### Table of mean nearest-neighbour distance, maximum zone-centre phonon frequency without LO shift and minimum optical phonon frequency for crystals that contain niobium

The table lists the mean nearest-neighbour distance, maximum zone-centre phonon frequency without LO shift and minimum optical phonon frequency of 8 crystals that contain niobium, calculated with MACE-MPA-0 in MACE.

```
crystal     structure  mean nearest-neighbour distance (Å)  max. phonon at Γ, no LO shift (cm⁻¹)  min. optical phonon at Γ (cm⁻¹)
NbBiH2O6          R-3                                1.588                                  1170                          −1459.6
NbSi2BiO8       I-4m2                                1.755                                   984                            115.4
HfNbGe2O8         I-4                                1.862                                   680                            140.9
Ti2NbMoO8        C222                                1.996                                   778                           −116.3
NbSi4Ge4C         R3m                                2.258                                   529                             32.9
NbBiSe4          Cmmm                                2.629                                   205                            −77.1
NbSiAs         P4/nmm                                2.632                                   324                            121.3
NbZn3      Cu3Au type                                2.789                                   237                            147.6
```

The maximum zone-centre phonon frequency without LO shift and the mean nearest-neighbour distance tend to move in opposite directions, a higher maximum zone-centre phonon frequency without LO shift usually being accompanied by a smaller mean nearest-neighbour distance. An exception is seen for Ti2NbMoO8 and HfNbGe2O8: Ti2NbMoO8 has the higher maximum zone-centre phonon frequency without LO shift of the two (778 cm⁻¹ against 680 cm⁻¹), yet its mean nearest-neighbour distance is larger (1.996 Å against 1.862 Å).

A negative value in the phonon frequency table is to be read as an imaginary frequency. It shows that the structure cannot be regarded as stable in this form.